Comparing mean nearest-neighbour distance, elastic constant C12, elastic constant C11 and shear modulus among crystals that contain cadmium

The table below lists the calculated mean nearest-neighbour distance, elastic constant C12, elastic constant C11 and shear modulus of 8 crystals that contain cadmium, obtained with PBEsol in GPAW 26.7.0.

| crystal | mean nearest-neighbour distance (Å) | C12 (GPa) | C11 (GPa) | shear modulus (GPa) |
|---|---|---|---|---|
| CdAg2S2 (P-3m1) | 2.641 | 87 | 91.40 | 10.7 |
| CdPdO2 (P4/mmm) | 2.139 | 200 | 316.09 | 29.2 |
| CdSe2 (Pa-3) | 2.516 | 48 | 82.24 | 19.9 |
| Cd2HgTe2S (P3m1) | 2.673 | 36 | 68.75 | 14.2 |
| InCd3 (Cu3Au type) | 3.132 | 41 | 88.17 | 5.5 |
| ZnCdTe2 (P-4m2) | 2.678 | 24 | 74.93 | 18.5 |
| CdHg3Te4 (P-43m) | 2.810 | 37 | 52.88 | 14.0 |
| CdS (wurtzite) | 2.518 | 53 | 86.98 | 17.5 |

There is a general trend for the mean nearest-neighbour distance to be smaller where the shear modulus is higher. ZnCdTe2 does not fit this tendency: its shear modulus is higher than that of CdAg2S2 (18.5 GPa against 10.7 GPa), yet its mean nearest-neighbour distance is larger (2.678 Å against 2.641 Å).